For 11 films that contain gallium, the ionisation energy and band gap were calculated with PBE using VASP. The values are given below.

```
crystal,crystal structure,film,ionisation energy (eV),band gap (eV)
Ga2Ag2SeS3(110),–,"8 Å, Se at the surface",5.9,1.683
Al2Ga3As5(100),Imm2,6.1 Å,5.1,0.351
GaInAsP(010),Pmc2_1,14.3 Å,4.8,0.724
ScGaN2(11-20),P3m1,8.4 Å,4.4,1.773
GaInAs2(11-20),R3m,10.6 Å,4.9,0.705
Ga2Ag2S3O(110),–,"8 Å, O at the surface",5.6,1.092
Ga3In2P5(010),Cm,8.0 Å,5.3,1.338
GaN(110),zinc blende,11.3 Å,5.7,1.414
Al2GaIn2As5(010),Cm,6.3 Å,5.1,0.470
ScGa3N4(10-10),–,"11 Å, Sc at the surface",3.5,1.279
ScAlGaN3(001),–,"13 Å, Ga at the surface",4.8,0.408
```

The values of ionisation energy show no clear dependence on band gap here. The mean ionisation energy is 4.2 eV for the 3 crystals that contain scandium and 5.3 eV for all others in the table. The highest ionisation energy in the table is found for Ga2Ag2SeS3(110) (5.9 eV), and the lowest ionisation energy for ScGa3N4(10-10) (3.5 eV).